Using PBE+D3(BJ) as implemented in VASP 6.6.1, we computed the distance to the site's neighbours and substitution energy of 19 selenium-doped crystals. The table below summarizes these values.

```
crystal,crystal structure,defect,mean distance to neighbours (Å),substitution energy (eV)
Y2Te5,Cmcm,"Se-doped, cell of 28 atoms",3.13,-0.39
TaS2,P6_3/mmc,"Se-doped, cell of 24 atoms",2.60,0.54
LiTi3S6,P-3m1,"Se-doped, cell of 30 atoms",2.54,0.45
CuIBr,P-4m2,"Se-doped, cell of 24 atoms",2.30,1.31
NbW3S8,P-6m2,"Se-doped, cell of 36 atoms",2.54,0.57
TaAsCl,P-6m2,"Se-doped, cell of 24 atoms",2.57,-0.17
Al2B2AsPN2,P-6m2,"Se-doped, cell of 32 atoms",1.93,1.43
ZrTiI2N2,Pmm2,"Se-doped, cell of 24 atoms",2.72,1.63
ReMoS4,C2/m,"Se-doped, cell of 24 atoms",2.54,0.43
RhAsI,P3m1,"Se-doped, cell of 27 atoms",2.47,-0.51
ReMoTeS3,P3m1,"Se-doped, cell of 24 atoms",2.56,-0.72
PtTe2,CdI2 type,"Se-doped, cell of 27 atoms",2.61,0.13
W2SnS6,P3m1,"Se-doped, cell of 36 atoms",2.56,0.43
Al3AsP2,P3m1,"Se-doped, cell of 48 atoms",2.52,0.72
AuBr,P4_2/ncm,"Se-doped, +1.2% biaxial strain in the (001) plane, cell of 32 atoms",2.40,1.07
Hf2NbTe4S2,P3m1,"Se-doped, cell of 36 atoms",2.65,0.54
Bi4Te3S3,R3m,"Se-doped, cell of 30 atoms",3.05,0.18
ReSnS4,P-6m2,"Se-doped, cell of 24 atoms",2.58,0.16
Ti2BrN2Cl,R3m,"Se-doped, cell of 24 atoms",2.81,2.45
```

Sorting the crystals by distance to the site's neighbours brings no visible order to their substitution energy. All defects considered are neutral, with energies given for atoms exchanged with the pure elements.